### Crystals of space group P4/nmm that contain silicon: calculated electron mean free path at 300 K and lattice parameter c

Here we compare 14 crystals of space group P4/nmm that contain silicon in terms of their electron mean free path at 300 K and lattice parameter c. The values were computed with PBEsol, using the unnamed plane-wave code.

```
crystal,electron mean free path at 300 K (nm),c (Å)
ZrTiSi,3.6,7.306
LaRuSi,3.7,7.037
ScTiSi,3.8,7.178
HfTiSi,3.9,7.240
TiVSi,4.2,6.971
TaSiP,8.6,7.688
TaSiAs,9.1,7.849
RuSiGe,9.5,5.366
VSiGe,10.2,7.990
ZrTaSi,10.9,7.380
NaCdSi,11.2,7.451
TaSiGe,13.4,8.322
TaSiSb,14.0,8.116
WSiGe,26.8,8.021
```

As a rule, crystals with a larger lattice parameter c also tend to have a longer electron mean free path at 300 K, though the tendency is not strict. One exception is ZrTiSi: its lattice parameter c of 7.306 Å is larger than that of RuSiGe (5.366 Å), but its electron mean free path at 300 K, 3.6 nm, is shorter than the 9.5 nm of RuSiGe. Along TaSiP 8.6 nm, TaSiAs 9.1 nm, TaSiSb 14.0 nm, in which one element descends its group of the periodic table, the electron mean free path at 300 K goes up with every step.